The table below holds the minimum direct gap and mean nearest-neighbour distance of 6 crystals of two elements, obtained from PBE calculations performed in SIESTA.

| crystal | minimum direct gap (eV) | mean nearest-neighbour distance (Å) |
|---|---|---|
| WO3 (P2_1/c) | 1.490 | 1.808 |
| Sc2O3 (R-3) | 4.104 | 2.070 |
| MgS (rock salt) | 3.595 | 2.627 |
| Na2S (P6_3/mmc) | 1.635 | 2.858 |
| CaCl2 (fluorite) | 5.122 | 2.906 |
| NaBr (rock salt) | 4.191 | 3.023 |

NaBr has the largest mean nearest-neighbour distance in the table at 3.023 Å, while WO3 has the smallest at 1.808 Å. Crystals with a larger minimum direct gap tend to have a larger mean nearest-neighbour distance as well. Compared with Na2S, Sc2O3 has a larger minimum direct gap, 4.104 eV against 1.635 eV, and nevertheless a smaller mean nearest-neighbour distance, 2.070 Å against 2.858 Å.